The following table holds 9 magnesium-doped crystals together with their change in volume per atom and distance to the site's neighbours, all calculated by me with GFN1-xTB in tblite.

```json
[
  {"crystal": "SiGe", "crystal structure": "P-6m2", "defect": "Mg-doped, cell of 32 atoms", "change in volume (%)": 1.2, "mean distance to neighbours (Å)": 2.577},
  {"crystal": "AlIn2AsP2", "crystal structure": "P3m1", "defect": "Mg-doped, cell of 24 atoms", "change in volume (%)": 1.0, "mean distance to neighbours (Å)": 2.530},
  {"crystal": "Al4AsP3", "crystal structure": "Amm2", "defect": "Mg-doped, −1.2% biaxial strain in the (001) plane, cell of 32 atoms", "change in volume (%)": 0.8, "mean distance to neighbours (Å)": 2.489},
  {"crystal": "AlP", "crystal structure": "zinc blende", "defect": "Mg-doped, cell of 32 atoms", "change in volume (%)": 0.6, "mean distance to neighbours (Å)": 2.516},
  {"crystal": "Al7As5P2", "crystal structure": "R3m", "defect": "Mg-doped, cell of 42 atoms", "change in volume (%)": 0.5, "mean distance to neighbours (Å)": 2.504},
  {"crystal": "Rh", "crystal structure": "fcc", "defect": "Mg-doped, cell of 27 atoms", "change in volume (%)": 0.4, "mean distance to neighbours (Å)": 2.709},
  {"crystal": "AlInAsP", "crystal structure": "R3m", "defect": "Mg-doped, −1.5% biaxial strain in the (0001) plane, cell of 28 atoms", "change in volume (%)": 0.0, "mean distance to neighbours (Å)": 2.489},
  {"crystal": "Ga3InAs4", "crystal structure": "P-43m", "defect": "Mg-doped, cell of 32 atoms", "change in volume (%)": -0.8, "mean distance to neighbours (Å)": 2.473},
  {"crystal": "InAs", "crystal structure": "zinc blende", "defect": "Mg-doped, cell of 32 atoms", "change in volume (%)": -1.5, "mean distance to neighbours (Å)": 2.487}
]
```

The change in volume per atom is largest for Mg-doped SiGe, with 1.2 %, and smallest for Mg-doped InAs, with -1.5 %. Crystals with a larger change in volume per atom mostly have a larger distance to the site's neighbours as well. One counterexample is Mg-doped Al4AsP3 compared with Mg-doped Rh. Its change in volume per atom is larger (0.8 % versus 0.4 %), while its distance to the site's neighbours is smaller (2.489 Å versus 2.709 Å). The 4 crystals that contain indium have a mean change in volume per atom of -0.3 %. For the others the mean is 0.7 %.